Table of effective electron mass, volume per atom and minimum direct gap for crystals of two elements

For 11 crystals of two elements, the effective electron mass, volume per atom and minimum direct gap were calculated with PBE+D3, using GPAW. The results are given in the table below. The mean atomic mass is not a result of the calculations, but follows directly from the formula.

```
crystal               electron mass (mₑ)  volume per atom (Å³)  minimum direct gap (eV)  mean atomic mass (u)
BN (zinc blende)                    0.39                   5.9                     8.83                 12.41
Li2O (antifluorite)                 0.52                   8.1                     5.35                  9.96
SiC (zinc blende)                   0.29                  10.5                     4.53                 20.05
Li2S (antifluorite)                 0.40                  14.9                     4.44                 15.31
ZnF2 (rutile)                       0.43                  11.9                     3.46                 34.46
Li2Te (antifluorite)                0.35                  21.9                     3.35                 47.16
K2Te (antifluorite)                 0.30                  45.1                     2.27                 68.60
AuI (P4_2/ncm)                      0.53                  32.3                     1.61                161.94
AuBr (P4_2/ncm)                     0.69                  27.6                     1.48                138.44
GaP (wurtzite)                      0.18                  20.9                     1.33                 50.35
GaSe (R3m)                          0.11                  25.2                     0.72                 74.35
```

The minimum direct gap ranges from 0.72 eV for GaSe to 8.83 eV for BN. In most cases, the crystals with a larger minimum direct gap are those with a lower mean atomic mass. The tendency does not hold for every pair. For AuI, the minimum direct gap is larger than for GaP (1.61 eV and 1.33 eV), but the mean atomic mass is higher (161.94 u and 50.35 u).